### Calculated band gap and lattice parameter a of crystals of space group P3m1

None of the numbers below were measured. The band gap and lattice parameter a of these 16 crystals of space group P3m1 were calculated with revPBE+D3(BJ) in SIESTA.

| crystal | band gap (eV) | a (Å) |
|---|---|---|
| ZnSiN2 | 0.93 | 3.03 |
| ZnGeN2 | 0.00 | 3.20 |
| ZnSnN2 | 0.00 | 3.41 |
| Al8Te2Se3S3 | 0.34 | 3.73 |
| SnSeS | 0.50 | 3.78 |
| Ga8Te2Se3S3 | 0.41 | 3.80 |
| Ga3InSe4 | 0.56 | 3.87 |
| Al3AsP2 | 1.29 | 3.89 |
| Ga3AsP2 | 1.38 | 3.91 |
| Ga3SbP2 | 0.00 | 4.02 |
| In8Te2Se3S3 | 0.20 | 4.07 |
| Al2InAs3 | 1.05 | 4.11 |
| In3AsP2 | 0.41 | 4.22 |
| In3SbP2 | 0.00 | 4.31 |
| ZnCd2Te2Se | 0.70 | 4.38 |
| MgCd2Te2Se | 0.78 | 4.47 |

No crystal in the table exceeds the lattice parameter a of MgCd2Te2Se, at 4.47 Å, and none falls below that of ZnSiN2, at 3.03 Å. There is no clear trend linking lattice parameter a and band gap among these crystals. In Al3AsP2 3.89 Å, Ga3AsP2 3.91 Å, In3AsP2 4.22 Å, one element moves down its group while the rest stay the same, and each step raises the lattice parameter a. The lattice parameter a barely differs between Ga3InSe4 (3.87 Å) and Al3AsP2 (3.89 Å), but the band gap clearly does, at 0.56 eV and 1.29 eV. Among the 3 crystals that contain nitrogen, the mean lattice parameter a is 3.21 Å. The remaining crystals average 4.04 Å.

Not all of these crystals are necessarily real. Calculations of this kind do not show which ones can be made, and a few exist only on paper.